For 8 crystals that contain phosphorus, the minimum direct gap, density and volume per atom were calculated with PBE in CP2K 2026.2. The values are given below. Mean atomic masses are taken from the formulas, not from the calculations.

<table>
<tr><th>crystal</th><th>minimum direct gap (eV)</th><th>mean atomic mass (u)</th><th>density (g/cm³)</th><th>volume per atom (Å³)</th></tr>
<tr><td>Al2GaInAs3P (Pm)</td><td>0.80</td><td>61.78</td><td>4.2</td><td>24.300</td></tr>
<tr><td>Al2In4As3P3 (Pmm2)</td><td>0.44</td><td>69.24</td><td>4.4</td><td>25.935</td></tr>
<tr><td>GaAlP2 (Pmn2_1)</td><td>1.68</td><td>39.66</td><td>3.1</td><td>20.938</td></tr>
<tr><td>Os2P2NF (Pc)</td><td>0.61</td><td>79.24</td><td>9.9</td><td>13.300</td></tr>
<tr><td>Ga3AsP2 (I-4m2)</td><td>0.93</td><td>57.67</td><td>4.4</td><td>21.924</td></tr>
<tr><td>K3PSe2S2 (Fmm2)</td><td>2.03</td><td>46.29</td><td>2.5</td><td>30.659</td></tr>
<tr><td>Al4GaP5 (Imm2)</td><td>1.70</td><td>33.25</td><td>2.6</td><td>20.914</td></tr>
<tr><td>RuP2 (Pnnm)</td><td>0.95</td><td>54.34</td><td>6.1</td><td>14.809</td></tr>
</table>

Of all entries, the density is highest for Os2P2NF, at 9.9 g/cm³, and lowest for K3PSe2S2, at 2.5 g/cm³. Where the density is higher, the minimum direct gap is mostly smaller. Against the tendency, the minimum direct gap of RuP2 is larger than that of Al2GaInAs3P (0.95 eV against 0.80 eV), although RuP2 has the higher density (6.1 g/cm³ against 4.2 g/cm³). The 4 crystals that contain gallium have a mean density of 3.6 g/cm³, the others one of 5.7 g/cm³.

Volumes calculated with PBE are usually slightly larger than measured ones, so the densities come out slightly too low.